# Comparing volume per atom and density across crystals that contain cobalt

Below are 17 crystals that contain cobalt. Their volume per atom and density come from calculations with r2SCAN in the unnamed code. We did not calculate the mean atomic mass. It comes directly from the formula of each crystal. Some of these crystals exist only on paper. The calculations do not show whether all of them can be made.

\begin{tabular}{lrrr}
\hline
crystal & mean atomic mass (u) & volume per atom (Å³) & density (g/cm³) \\
\hline
CoCu2Pd3Sn6 (P-3m1) & 101.46 & 19.008 & 8.9 \\
Ti2TaCo6Pt3 (Pmm2) & 101.29 & 12.660 & 13.3 \\
Nb5Co4W (P4/mmm) & 88.41 & 14.609 & 10.0 \\
CoNi3Ag4 (R3m) & 83.31 & 14.096 & 9.8 \\
AlCoAg2 (P4/mmm) & 75.41 & 14.497 & 8.6 \\
CoNiRuGe6 (Imm2) & 72.72 & 15.540 & 7.8 \\
TiAlCoRh (P4mm) & 59.17 & 13.110 & 7.5 \\
Mn2FeCo2Ni2Cu (P4mm) & 58.06 & 11.632 & 8.3 \\
Fe3CoNi8 (Pmmm) & 58.00 & 10.862 & 8.9 \\
Co3Pd2PtO6 (C2/m) & 56.73 & 10.230 & 9.2 \\
CoNiAsP (P3m1) & 55.88 & 12.901 & 7.2 \\
Co2CuS4 (spinel) & 44.24 & 14.961 & 4.9 \\
VCoSi2 (P4/mmm) & 41.51 & 11.469 & 6.0 \\
TiCoN2 (P3m1) & 33.70 & 9.717 & 5.8 \\
LiGaCo2O4 (C2/m) & 32.32 & 9.733 & 5.5 \\
Al5Co (I4/mcm) & 32.31 & 15.293 & 3.5 \\
Li3InCo2O6 (C2/m) & 29.12 & 8.946 & 5.4 \\
\hline
\end{tabular}

Of all the crystals, Ti2TaCo6Pt3 has the highest density (13.3 g/cm³). Al5Co has the lowest density (3.5 g/cm³). In most cases, a higher density goes with a higher mean atomic mass. There may be exceptions. Co3Pd2PtO6 does not fit the trend when compared with CoNiRuGe6. It has the higher density of the two (9.2 g/cm³ and 7.8 g/cm³). However, its mean atomic mass is lower (56.73 u and 72.72 u). Density is mass per volume. CoNiRuGe6 has heavier atoms, but its volume per atom is 15.540 Å³, while that of Co3Pd2PtO6 is 10.230 Å³. This is why CoNiRuGe6 is less dense. The same happens with CoNi3Ag4 and CoCu2Pd3Sn6. CoNi3Ag4 has a higher density than CoCu2Pd3Sn6, 9.8 g/cm³ compared with 8.9 g/cm³. Its mean atomic mass is lower, though: 83.31 u compared with 101.46 u. Heavier atoms do not make CoCu2Pd3Sn6 denser than CoNi3Ag4. Its atoms take up more room, with 19.008 Å³ per atom against 14.096 Å³. So its density is lower.